Worked example on films with (0001) faces: mean nearest-neighbour distance and surface energy

Using LAMMPS with MEAM, the mean nearest-neighbour distance and surface energy were calculated for each of 7 films with (0001) faces, and the table records the results.

| crystal | crystal structure | film | mean nearest-neighbour distance (Å) | surface energy (J/m²) |
|---|---|---|---|---|
| MnFe2(0001) | CdI2 type | 9.7 Å | 2.42 | 2.1 |
| Li(0001) | hcp | 5.1 Å | 2.93 | 0.4 |
| Pd(0001) | P6_3/mmc | 4.5 Å | 2.72 | 1.4 |
| Co(0001) | hcp | 10.1 Å | 2.46 | 2.1 |
| Ag(0001) | P6_3/mmc | 12.1 Å | 2.85 | 0.8 |
| Ti(0001) | hcp | 9.3 Å | 2.86 | 2.0 |
| TiNi3(0001) | P6_3/mmc | 6.2 Å | 2.50 | 2.1 |

When the crystals were compared by surface energy and by mean nearest-neighbour distance, a higher surface energy was mostly matched by a smaller mean nearest-neighbour distance. One exception was Ti(0001). Its surface energy of 2.0 J/m² was higher than the 1.4 J/m² of Pd(0001), but its mean nearest-neighbour distance of 2.86 Å was larger than the 2.72 Å of Pd(0001). Reading down the column, we found the largest mean nearest-neighbour distance for Li(0001) (2.93 Å) and the smallest mean nearest-neighbour distance for MnFe2(0001) (2.42 Å).